The values of minimum direct gap and layer spacing shown here for 10 sheets that contain selenium were obtained from calculations with r2SCAN+D3(BJ), run in GPAW 26.7.0.

```
crystal                               form  minimum direct gap (eV)  layer spacing (Å)
Bi2Te2Se           turned 180°, Te over Te                      0.9             10.345
BiSbSe3   turned 180°, Se over a deeper Se                      0.7              9.811
GaSe               turned 180°, Se over Se                      2.3              8.713
Al2SeS                 parallel, Se over S                      2.9              8.662
GaInSeS               parallel, Se over In                      1.7              8.123
SnSe2                 parallel, Se over Se                      1.4              7.004
HfSeS                  parallel, Se over S                      1.9              6.649
W3MoSeS7                          2 layers                      1.6              6.277
Hf3Se5S                           2 layers                      1.7              6.199
SnSeS                turned 180°, S over S                      1.5              6.141
```

Among these crystals, Bi2Te2Se has the largest layer spacing, 10.345 Å, and SnSeS has the smallest, 6.141 Å. Sorting the crystals by minimum direct gap does not bring any clear order into their layer spacings. Among the 6 crystals that contain sulfur, the layer spacing averages 7.008 Å. For the remaining crystals, the average is 8.968 Å.